**Elemental crystals: Fermi velocity and density of states near the Fermi level**

Using PySCF at the PBEsol level, we have calculated the Fermi velocity and density of states near the Fermi level of 15 elemental crystals, and the table below sets them side by side. The geometries entering these calculations come from a prior relaxation with PBE.

```
crystal	structure	mean Fermi velocity (×10⁵ m/s)	DOS within 0.2 eV of the Fermi level (states/eV per atom)
Ag	fcc	13.98	0.3
Mo	fcc	5.39	1.3
Ca	fcc	4.04	1.3
Ru	bcc	4.02	1.8
Hf	bcc	4.00	1.8
La	hcp	3.34	1.8
La	bcc	3.25	2.7
Cr	fcc	3.21	1.8
Cr	hcp	3.15	1.5
Ti	bcc	2.96	2.3
Pd	fcc	2.80	2.2
Sm	hcp	2.20	2.3
Yb	bcc	1.22	2.1
Yb	fcc	1.18	2.6
Nd	bcc	0.86	9.3
```

Of the crystals in the table, Ag has the highest Fermi velocity, 13.98 ×10⁵ m/s, and Nd the lowest, 0.86 ×10⁵ m/s. The table suggests that the density of states near the Fermi level generally runs against the Fermi velocity: crystals whose Fermi velocity is higher mostly have a density of states near the Fermi level that is lower. Looking closely, La (bcc) and Yb (bcc) do not fit the pattern. The Fermi velocity is 3.25 ×10⁵ m/s for La (bcc) and 1.22 ×10⁵ m/s for Yb (bcc), while the density of states near the Fermi level is 2.7 states/eV per atom for La (bcc) and 2.1 states/eV per atom for Yb (bcc), so the density of states near the Fermi level of La (bcc) is higher.